## Calculated linear thermal expansion coefficient at 300 K, electronic permittivity and Grüneisen parameter of crystals that contain calcium

Collected here are the linear thermal expansion coefficient at 300 K, electronic permittivity and Grüneisen parameter of 10 crystals that contain calcium, as obtained from PBEsol calculations in VASP.

```
crystal,structure,linear thermal expansion at 300 K (×10⁻⁶/K),electronic relative permittivity,Grüneisen parameter at 300 K
CaTiO3,R-3,7.0,4.76,1.14
Ba2CaWO6,I4/m,10.5,4.59,1.66
Ca2WMoO8,I-4,11.6,4.02,1.16
CaMo2PbO8,I-4,13.8,4.83,1.37
SrCaO2,P4/mmm,14.8,3.89,1.93
Sr3CaSe4,Pm-3m,15.0,5.53,1.51
Ca4Te3Se,Pm-3m,16.8,6.65,1.61
SrCaBrN,P2/m,17.2,5.10,1.61
Ca2PCl,R-3m,22.9,5.75,1.68
CaPb3F8,Pm-3m,23.0,3.16,2.27
```

Among these crystals, the highest electronic permittivity belongs to Ca4Te3Se (6.65) and the lowest electronic permittivity to CaPb3F8 (3.16). Within this set, the Grüneisen parameter and the electronic permittivity do not follow each other in any clear way.